## Computed electron affinity and minimum direct gap across films that contain arsenic

The table lists electron affinity and minimum direct gap for 12 films that contain arsenic. All values were calculated with LDA in VASP. All structures come from an earlier relaxation with PBEsol.

```
crystal           crystal structure                     film  electron affinity (eV)  minimum direct gap (eV)
Al3AsP2(11-20)                 P3m1                    5.9 Å                    5.37                     0.39
Al2AsP(100)                  Pmn2_1                    5.9 Å                    5.35                     0.36
AsP(11-20)                      R3m                    9.1 Å                    5.01                     0.15
AlIn2AsP2(11-20)               P3m1                    6.1 Å                    4.98                     0.64
Ir2SbAsS2(001)                 P2_1                   17.7 Å                    4.81                     0.55
In3As2P(110)                      –   13 Å, P at the surface                    4.66                     0.49
InAs(110)                         –  13 Å, As at the surface                    4.56                     0.48
AlIn2As3(010)                  Imm2                   12.6 Å                    4.33                     0.84
GaAlAs2(11-20)                 P3m1                   16.0 Å                    4.28                     1.09
AlInSbAs(11-20)                 R3m                    8.6 Å                    4.28                     1.03
GaInSbAs(11-20)                 R3m                    4.3 Å                    4.02                     1.43
Mg2AsI(11-20)                  P3m1                    8.2 Å                    3.97                     1.22
```

Compare the two ends. Al3AsP2(11-20) shows the largest electron affinity, 5.37 eV. Mg2AsI(11-20) shows the smallest electron affinity, 3.97 eV. There is a tendency here. Crystals with a larger electron affinity mostly show a smaller minimum direct gap. AlIn2AsP2(11-20) goes against this. Its electron affinity is larger than that of InAs(110), 4.98 eV against 4.56 eV. Yet its minimum direct gap is larger: 0.64 eV against 0.48 eV. This is not the only exception. Al3AsP2(11-20) has a larger electron affinity than AsP(11-20), at 5.37 eV against 5.01 eV. But the minimum direct gap of Al3AsP2(11-20) is larger than that of AsP(11-20): 0.39 eV compared with 0.15 eV. Group the crystals by whether they contain phosphorus. There are 5 that do, with a mean electron affinity of 5.07 eV. The others have a mean of 4.32 eV.